## Calculated volume per atom and density for crystals of three elements

The 9 crystals of three elements in this table are compared by volume per atom and density. The calculations used r2SCAN and were run in VASP.

```
crystal,structure,volume per atom (Å³),density (g/cm³)
SnSiO4,P-3m1,21.819,2.67
FePO4,P3_121,13.789,3.03
Si5SnC6,Cm,11.195,4.09
ZnSnS2,P4/mmm,20.316,5.07
CaHgF4,P4/nmm,13.949,6.28
La4BiSb3,Pm-3m,35.663,6.58
Sn4PbTe5,I4/mmm,32.907,6.66
Ti2Nb3N5,C2/m,10.249,7.20
Ta2SiGe,Pmc2_1,15.885,12.09
```

Of the crystals listed, Ta2SiGe has the highest density, 12.09 g/cm³, and SnSiO4 has the lowest, 2.67 g/cm³. Knowing the volume per atom of a crystal in this table does not allow a useful estimate of its density. In formula form: density in g/cm³ = 1.6605 × (mean atomic mass in u) / (volume per atom in Å³). The mean density is 4.62 g/cm³ for the 4 crystals that contain tin and 7.04 g/cm³ for all others.